The table below lists the net spin moment per atom and density of states near the Fermi level of 9 crystals that contain barium, all calculated with LDA in VASP 6.6.1.

```
crystal	structure	net moment per atom (μB)	DOS within 0.2 eV of the Fermi level (states/eV per atom)
BaLaFe2O6	Fm-3m	0.61	0.35
Ba2TaFeO6	P4/mmm	0.32	0.26
Ba2TiMnO6	P4/mmm	0.30	0.18
Ba2ScRuO6	Fm-3m	0.19	0.50
BaCaVO4	I4mm	0.10	0.39
Ba2TaRuO6	Fm-3m	0.05	0.46
Ba2TaRuO6	P4/mmm	0.05	0.41
Ba2NbRuO6	P4/mmm	0.05	0.41
BaMn2BiSb	P3m1	0.00	0.50
```

The net spin moment per atom ranges from 0.00 μB for BaMn2BiSb to 0.61 μB for BaLaFe2O6. As a rule, though not a strict one, the density of states near the Fermi level decreases as the net spin moment per atom increases. One departure concerns Ba2ScRuO6 and Ba2TaRuO6 (P4/mmm). With 0.19 μB, Ba2ScRuO6 has a larger net spin moment per atom than Ba2TaRuO6 (P4/mmm) with 0.05 μB, but its density of states near the Fermi level is higher: 0.50 states/eV per atom compared with 0.41 states/eV per atom. A second exception is BaLaFe2O6, which has a larger net spin moment per atom than Ba2TiMnO6 (0.61 μB against 0.30 μB), yet its density of states near the Fermi level is higher than that of Ba2TiMnO6 (0.35 states/eV per atom against 0.18 states/eV per atom). Averaged over the 4 crystals that contain ruthenium, the net spin moment per atom is 0.09 μB. For the remaining crystals it is 0.27 μB.

These results say nothing about whether every crystal here can be made. Some are known only from calculations.